### Table: maximum atomic spin moment, density and mean nearest-neighbour distance of crystals of space group P-6m2

The following table covers 9 crystals of space group P-6m2. It shows their calculated maximum atomic spin moment, density and mean nearest-neighbour distance, obtained with PBEsol in GPAW. The mean atomic mass is not a calculated result. It follows directly from the formula of each crystal.

```
crystal   max. spin moment of an atom (μB)  density (g/cm³)  mean nearest-neighbour distance (Å)  mean atomic mass (u)
NaMg14V                               2.42             1.94                                 3.07                    26
Mn4Te3Se                              3.51             7.13                                 2.71                    85
Mn2TeSe                               3.67             6.74                                 2.66                    79
Fe6SnBi                               2.37             9.78                                 2.53                    83
Co3Ir                                 1.73            13.13                                 2.47                    92
AlCo3                                 1.66             7.57                                 2.44                    51
Ti2Se2O                               0.37             5.36                                 2.30                    54
Ti6VSiC4                              0.53             4.81                                 2.20                    35
MgCuO2                                0.23             4.58                                 2.01                    30
```

For most crystals here, the mean nearest-neighbour distance and the maximum atomic spin moment change in the same direction. A larger mean nearest-neighbour distance usually comes with a larger maximum atomic spin moment. The tendency does not hold everywhere. Take NaMg14V and Mn2TeSe. The mean nearest-neighbour distance of NaMg14V is 3.07 Å and that of Mn2TeSe is 2.66 Å, so NaMg14V has the larger mean nearest-neighbour distance. Even so, the maximum atomic spin moment of NaMg14V is smaller than that of Mn2TeSe, 2.42 μB compared with 3.67 μB. For the mean nearest-neighbour distance, the two ends of the range are NaMg14V and MgCuO2. NaMg14V sits at the top with 3.07 Å, and MgCuO2 sits at the bottom with 2.01 Å.